For 12 crystals of three elements I computed the minimum direct gaps with rSCAN. The calculations were carried out in GPAW 26.7.0, and the table summarizes the results. All calculations start from structures that I relaxed previously with PBE. The mean atomic mass column requires no calculation, as it is determined by the formula of each crystal.

\begin{tabular}{lrrr}
\hline
crystal & structure & minimum direct gap (eV) & mean atomic mass (u) \\
\hline
Y2SO2 & P-3m1 & 3.757 & 48.37 \\
Sc3AlO6 & R3 & 4.940 & 25.78 \\
WSnO5 & I4mm & 2.661 & 54.65 \\
Ca3PbF8 & Pm-3m & 6.013 & 39.95 \\
Tl3SbTe3 & R3m & 0.831 & 159.67 \\
ZnCd2Te3 & P3m1 & 1.058 & 112.17 \\
Rb2BrCl & P4mm & 4.822 & 71.57 \\
Sc2InN3 & P-3m1 & 2.520 & 41.13 \\
GaInSe2 & I222 & 0.230 & 85.62 \\
CsGaS2 & C2/c & 3.478 & 66.69 \\
AlGa5N6 & Cm & 2.631 & 38.30 \\
ZnCdTe2 & P3m1 & 1.089 & 108.25 \\
\hline
\end{tabular}

In this set, the minimum direct gap is largest for Ca3PbF8 and smallest for GaInSe2, at 6.013 eV and 0.230 eV respectively. On the whole, the mean atomic mass falls as the minimum direct gap rises: where the minimum direct gap is larger, the mean atomic mass is mostly lower. An exception is Rb2BrCl: its minimum direct gap of 4.822 eV is larger than that of Sc2InN3 (2.520 eV), but its mean atomic mass is higher, 71.57 u compared with 41.13 u. The mean minimum direct gap is 0.993 eV among the 3 crystals that contain tellurium and 3.450 eV among those that do not.